This table holds elastic constant C33 and bulk modulus of 10 crystals of space group P4/mmm, each computed with MACE-MPA-0 using MACE.

| crystal | C33 (GPa) | bulk modulus (GPa) |
|---|---|---|
| TiNbO4 | 503.3 | 240.09 |
| TiTa3Ru2 | 242.8 | 204.51 |
| SrTi2SnO6 | 317.9 | 179.36 |
| HfNbV2N4 | 386.5 | 242.69 |
| Mg3Mn2Ni | 73.5 | 62.13 |
| V2MnCo | 240.4 | 197.92 |
| CoNiSn4 | 145.8 | 79.96 |
| BaSrGe2O6 | 249.8 | 158.28 |
| Y6ZnInC2 | 140.3 | 73.88 |
| VIr | 412.9 | 262.00 |

Of all entries, TiNbO4 has the highest elastic constant C33 at 503.3 GPa, while Mg3Mn2Ni has the lowest at 73.5 GPa. Where the elastic constant C33 is higher, the bulk modulus is higher in most cases. The comparison between SrTi2SnO6 and TiTa3Ru2 breaks the pattern. The elastic constant C33 is 317.9 GPa for SrTi2SnO6 and 242.8 GPa for TiTa3Ru2, but the bulk modulus of SrTi2SnO6, 179.36 GPa, is lower than the 204.51 GPa found for TiTa3Ru2. Averaged over the 3 crystals that contain oxygen, the elastic constant C33 is 357.0 GPa, against 234.6 GPa for the remaining ones.